### Calculated Drude plasma energy, lattice parameter a, density and c-axis product of resistivity and mean free path for crystals of space group P4/nmm that contain nitrogen

For 7 crystals of space group P4/nmm that contain nitrogen I calculated the Drude plasma energy, lattice parameter a, density and c-axis product of resistivity and mean free path with r2SCAN, using the unnamed code. The results are in the table.

| crystal | Drude plasma energy (eV) | a (Å) | density (g/cm³) | c-axis product of resistivity and mean free path (×10⁻¹⁶ Ω m²) |
|---|---|---|---|---|
| CaGaN | 4.21 | 3.561 | 4.32 | 105.76 |
| HfNbN | 4.57 | 3.286 | 11.24 | 13.24 |
| TaRuN | 5.00 | 3.006 | 13.72 | 44.14 |
| ZrTaN | 5.29 | 3.339 | 10.96 | 14.59 |
| TaNbN | 5.45 | 3.130 | 12.17 | 34.99 |
| RuMoN | 5.65 | 2.834 | 10.22 | 15.38 |
| RuWN | 5.91 | 2.815 | 14.39 | 17.70 |

There was a general tendency for a higher Drude plasma energy to go with a smaller lattice parameter a. This did not hold for ZrTaN compared with HfNbN. With a higher Drude plasma energy of 5.29 eV against 4.57 eV, ZrTaN still had a larger lattice parameter a, 3.339 Å against 3.286 Å. The 3 crystals that contain ruthenium had a mean lattice parameter a of 2.885 Å, against 3.329 Å for the rest.